**Crystals that contain iron: mean nearest-neighbour distance and minimum optical phonon frequency**

Below are calculated mean nearest-neighbour distance and minimum optical phonon frequency for 9 crystals that contain iron. Method: EAM, program: LAMMPS.

| crystal | structure | mean nearest-neighbour distance (Å) | min. optical phonon at Γ (cm⁻¹) |
|---|---|---|---|
| Fe3Co2 | C2/m | 2.4525 | 177.7 |
| Fe5Co2 | C2/m | 2.4607 | 145.7 |
| FeNi7 | C2/m | 2.4899 | 131.2 |
| FeNiPt | P3m1 | 2.5135 | 74.4 |
| Fe3Co8Pd | P2/m | 2.5065 | 67.7 |
| Fe2Co3Ni | Cm | 2.4412 | 59.6 |
| Fe5Co2 | Fmmm | 2.4580 | 41.1 |
| FeNi4Au2 | R-3m | 2.5635 | 33.6 |
| Fe2Pd | P6_3/mmc | 2.4723 | −118.4 |

Of all the crystals here, Fe2Pd has the lowest minimum optical phonon frequency, −118.4 cm⁻¹, and Fe3Co2 the highest, 177.7 cm⁻¹. Within this table, knowing the minimum optical phonon frequency doesn't help much in guessing the mean nearest-neighbour distance. Phonon frequencies are listed below. The negative ones are imaginary frequencies, which means this form of the structure is not stable.